Using GPAW 26.7.0 at the PBEsol level, we calculated the density of states near the Fermi level and work function of 11 films with (010) faces. The results are tabulated below. Before these calculations, all structures had been relaxed with r2SCAN.

| crystal | crystal structure | film | DOS within 0.2 eV of the Fermi level (states/eV per atom) | work function (eV) |
|---|---|---|---|---|
| HfTaNbC3(010) | Imm2 | 9.0 Å | 0.239 | 3.6 |
| PdPtSiGe(010) | Pmc2_1 | 18.3 Å | 0.347 | 4.3 |
| HfTa2C3(010) | Immm | 4.5 Å | 0.403 | 3.3 |
| Ta3NbC4(010) | C2/m | 6.3 Å | 0.409 | 4.3 |
| AlWO4(010) | P2_1/c | 9.0 Å | 0.414 | 4.8 |
| PdPtSi2(010) | Pmc2_1 | 18.0 Å | 0.430 | 4.9 |
| TaNbAsP(010) | Imm2 | 6.8 Å | 0.556 | 4.8 |
| CaGaPt(010) | Pnma | 8.8 Å | 0.562 | 3.6 |
| ScWO4(010) | Cmmm | 6.9 Å | 0.576 | 4.7 |
| Ti3MoN2(010) | Imm2 | 8.3 Å | 0.871 | 3.6 |
| HfTiSiGe(010) | P2_1/m | 3.7 Å | 1.145 | 4.2 |

Within this set, knowing the density of states near the Fermi level of a crystal says little about its work function. For TaNbAsP(010), the density of states near the Fermi level is 0.556 states/eV per atom and the work function 4.8 eV. For CaGaPt(010), the figures are 0.562 states/eV per atom and 3.6 eV, so a similar density of states near the Fermi level comes with a clearly different work function.